Table of volume per atom, formation energy and density for crystals that contain zinc

This table reports calculated volume per atom, formation energy and density for 11 crystals that contain zinc. The calculations were made with PBEsol in GPAW 26.7.0. The mean atomic mass follows directly from the formula and does not depend on the calculations.

| crystal | volume per atom (Å³) | mean atomic mass (u) | formation energy (eV/atom) | density (g/cm³) |
|---|---|---|---|---|
| Zn3Pt3Sn2 (Pmm2) | 16.841 | 127.35 | -0.30 | 12.56 |
| ZnHg3Te2S2 (P3m1) | 28.211 | 123.31 | -0.25 | 7.26 |
| ZnHg3Se2S2 (Pm) | 25.514 | 111.15 | -0.34 | 7.23 |
| Zn3HgTe3S (P3m1) | 27.137 | 101.45 | -0.36 | 6.21 |
| ZnHgSiSe4 (I-4) | 24.260 | 87.13 | -0.42 | 5.96 |
| Cs2ZnCl4 (P2_1/m) | 32.869 | 67.57 | -1.76 | 3.41 |
| Zn3HgS4 (P-43m) | 20.639 | 65.62 | -0.66 | 5.28 |
| Zn2BeSe3 (Immm) | 17.077 | 62.78 | -0.36 | 6.10 |
| Zn3SiGe2C3S3 (P31m) | 14.584 | 41.81 | -0.05 | 4.76 |
| Na4Li2ZnGa2 (Cm) | 23.301 | 34.52 | -0.01 | 2.46 |
| Mg2ZnGeO4 (P4mm) | 11.161 | 31.33 | -1.87 | 4.66 |

In this table, the density and the formation energy show no clear relation to each other. Among these crystals, the formation energy reaches its maximum of -0.01 eV/atom for Na4Li2ZnGa2 and its minimum of -1.87 eV/atom for Mg2ZnGeO4.

Whether each of these crystals can actually be made is not shown by such calculations. Some are known only on paper.